For 15 crystals that contain vanadium, the table gives the density and mean nearest-neighbour distance. These are calculated values, obtained with r2SCAN in VASP. The mean atomic mass is included for reference and follows from the formula, not from any calculation.

| crystal | structure | mean atomic mass (u) | density (g/cm³) | mean nearest-neighbour distance (Å) |
|---|---|---|---|---|
| HfVIr6 | Fm-3m | 172.8 | 19.6 | 2.74 |
| Nb2V3Mo | R-3m | 72.4 | 7.7 | 2.68 |
| VPt | Pmma | 123.0 | 14.5 | 2.67 |
| ZrTiVSi3 | Amm2 | 45.7 | 4.9 | 2.62 |
| VCu | CsCl type | 57.2 | 7.5 | 2.54 |
| Ti5V3Si8 | Cmmm | 38.6 | 4.6 | 2.54 |
| HfTiV2Si8 | Cm | 46.1 | 5.4 | 2.47 |
| V4GaSe8 | F-43m | 69.6 | 5.7 | 2.42 |
| ZrVC2 | R-3m | 41.5 | 6.3 | 2.18 |
| VWN2 | C2/c | 65.7 | 11.6 | 2.11 |
| V2C | CdI2 type | 38.0 | 5.8 | 2.02 |
| Li7VO6 | R3 | 14.0 | 2.7 | 1.88 |
| V2H | I4_1/amd | 34.3 | 6.0 | 1.79 |
| V2O5 | Cm | 26.0 | 3.6 | 1.73 |
| V2O5 | Pbam | 26.0 | 3.2 | 1.70 |

In this table, HfVIr6 has the largest mean nearest-neighbour distance, at 2.74 Å, and V2O5 (Pbam) the smallest, at 1.70 Å. There is a tendency for the mean nearest-neighbour distance and the mean atomic mass to rise together, so a larger mean nearest-neighbour distance usually comes with a higher mean atomic mass. One exception is Ti5V3Si8, with a mean nearest-neighbour distance of 2.54 Å and a mean atomic mass of 38.6 u, compared with VWN2, with a mean nearest-neighbour distance of 2.11 Å and a mean atomic mass of 65.7 u. Its mean nearest-neighbour distance is larger, but its mean atomic mass is lower.